**Calculated volume per atom, elastic constant C33 and elastic constant C13 of crystals of three elements**

This table holds calculated volume per atom, elastic constant C33 and elastic constant C13 for 6 crystals of three elements. The method was PBE, run in VASP.

| crystal | structure | volume per atom (Å³) | C33 (GPa) | C13 (GPa) |
|---|---|---|---|---|
| Zr4CuHg | P4/mmm | 21.0 | 137 | 92 |
| BaTiO3 | R3m | 13.5 | 197 | 24 |
| AlInS3 | R-3 | 20.1 | 135 | 47 |
| SiPbC2 | I-42d | 14.0 | 237 | 97 |
| NaAgSe | I4/mmm | 32.5 | 41 | 8 |
| Sn2TeSe | R-3m | 30.2 | 67 | 33 |

The volume per atom ranges from 13.5 Å³ for BaTiO3 to 32.5 Å³ for NaAgSe. Crystals with a larger volume per atom mostly have a lower elastic constant C33. Zr4CuHg and AlInS3 break the tendency. With 21.0 Å³, the volume per atom of Zr4CuHg is larger than the 20.1 Å³ of AlInS3. Its elastic constant C33, 137 GPa, is higher than the 135 GPa of AlInS3.